### Crystals of two elements compared by mean nearest-neighbour distance and density of states near the Fermi level

For 10 crystals of two elements, the table gives mean nearest-neighbour distance and density of states near the Fermi level. The values come from PBE calculations that I run in GPAW 26.7.0. The mean atomic mass is not a calculated result. It follows from the formula alone.

```
crystal    structure  mean nearest-neighbour distance (Å)  mean atomic mass (u)  DOS within 0.2 eV of the Fermi level (states/eV per atom)
Ge3Pb          P-6m2                                 2.55                 106.3                                                       0.17
Si3C           P-3m1                                 2.04                  24.1                                                       0.18
Au2P     cubic Laves                                 2.90                 141.6                                                       0.29
MoN         P6_3/mmc                                 2.16                  55.0                                                       0.40
AlPb3          P-6m2                                 3.22                 162.1                                                       0.58
TlSe       rock salt                                 3.03                 141.7                                                       0.58
TiCd          P4/nmm                                 2.87                  80.1                                                       0.61
Ta2Mo         I4/mmm                                 2.78                 152.6                                                       0.96
VW              R-3m                                 2.66                 117.4                                                       1.14
VSi      zinc blende                                 2.40                  39.5                                                       1.36
```

Ge3Pb has the lowest density of states near the Fermi level, 0.17 states/eV per atom, and VSi the highest, 1.36 states/eV per atom. The density of states near the Fermi level tells you little about the mean nearest-neighbour distance here. The two show no clear link in this table.